The table below lists the density of states near the Fermi level, net spin moment per atom and work function of 8 films with (001) faces, all calculated with rev-vdW-DF2 in VASP 6.6.1. The geometries used here come from an earlier relaxation with PBEsol.

| crystal | crystal structure | film | DOS within 0.2 eV of the Fermi level (states/eV per atom) | net moment per atom (μB) | work function (eV) |
|---|---|---|---|---|---|
| Co(001) | fcc | 15.6 Å | 1.19 | 1.62 | 5.0 |
| MnAs(001) | Pnma | 8.9 Å | 0.71 | 1.01 | 4.9 |
| MnB(001) | Pnma | 8.1 Å | 0.67 | 0.76 | 5.1 |
| CrB(001) | Cmcm | 8.7 Å | 0.77 | 0.18 | 5.0 |
| FeB(001) | Pnma | 9.9 Å | 0.70 | 0.76 | 5.0 |
| CoNi(001) | Fd-3m | 5.2 Å | 1.50 | 1.23 | 5.1 |
| Co3Ni2Pt(001) | – | 10 Å, Co at the surface | 1.34 | 1.18 | 5.0 |
| Co2Cu(001) | P2/m | 18.2 Å | 1.12 | 1.08 | 5.2 |

The density of states near the Fermi level spans from 0.67 states/eV per atom for MnB(001) up to 1.50 states/eV per atom for CoNi(001). Crystals with a larger net spin moment per atom tend to have a higher density of states near the Fermi level as well, though the trend is not strict. One pair that goes against the trend is MnB(001) and CrB(001). The net spin moment per atom is 0.76 μB for MnB(001) and 0.18 μB for CrB(001), while the density of states near the Fermi level is 0.67 states/eV per atom and 0.77 states/eV per atom, so the density of states near the Fermi level of MnB(001) is lower despite its larger net spin moment per atom. The 4 crystals that contain cobalt have a mean density of states near the Fermi level of 1.29 states/eV per atom, against 0.71 states/eV per atom for the rest.